## A table of density of states near the Fermi level, net spin moment per atom and work function for films with (110) faces

Collected here are the density of states near the Fermi level, net spin moment per atom and work function of 11 films with (110) faces, as obtained from PBE calculations in VASP.

| crystal | crystal structure | film | DOS within 0.2 eV of the Fermi level (states/eV per atom) | net moment per atom (μB) | work function (eV) |
|---|---|---|---|---|---|
| Fe2Ni(110) | I4/mmm | 3.5 Å | 1.1 | 2.156 | 4.5 |
| Fe2Ni3(110) | I4/mmm | 5.3 Å | 1.2 | 1.566 | 4.7 |
| Ti2AlHg(110) | – | 8 Å, Hg at the surface | 1.2 | 0.088 | 4.1 |
| Mn2NiAu(110) | P4/mmm | 8.3 Å | 0.5 | 2.143 | 4.4 |
| Ni2PdPt(110) | Pmmm | 8.7 Å | 1.6 | 0.552 | 5.2 |
| Fe(110) | bcc | 10.0 Å | 1.2 | 2.428 | 4.7 |
| ZrHfCrN3(110) | I4mm | 6.7 Å | 0.3 | 0.476 | 2.6 |
| NiPt(110) | – | 12 Å, Pt at the surface | 1.5 | 0.570 | 5.3 |
| TiCo(110) | CsCl type | 6.3 Å | 0.7 | 0.039 | 4.1 |
| Co(110) | fcc | 5.0 Å | 1.2 | 1.717 | 4.4 |
| ScTaFeCo(110) | P4mm | 4.3 Å | 1.1 | 0.196 | 3.9 |

In most cases, a crystal with a larger work function also has a higher density of states near the Fermi level. Fe2Ni(110) and Ti2AlHg(110) run against this tendency: the work function of Fe2Ni(110) is larger (4.5 eV against 4.1 eV), yet its density of states near the Fermi level is lower (1.1 states/eV per atom against 1.2 states/eV per atom). In the comparison of Mn2NiAu(110) with ScTaFeCo(110), the tendency is broken once more. Here Mn2NiAu(110) has the larger work function of the two, at 4.4 eV against 3.9 eV, whereas its density of states near the Fermi level of 0.5 states/eV per atom is lower than the 1.1 states/eV per atom of ScTaFeCo(110). Of all the entries, Ni2PdPt(110) reaches the highest density of states near the Fermi level and ZrHfCrN3(110) the lowest density of states near the Fermi level, at 1.6 states/eV per atom and 0.3 states/eV per atom respectively.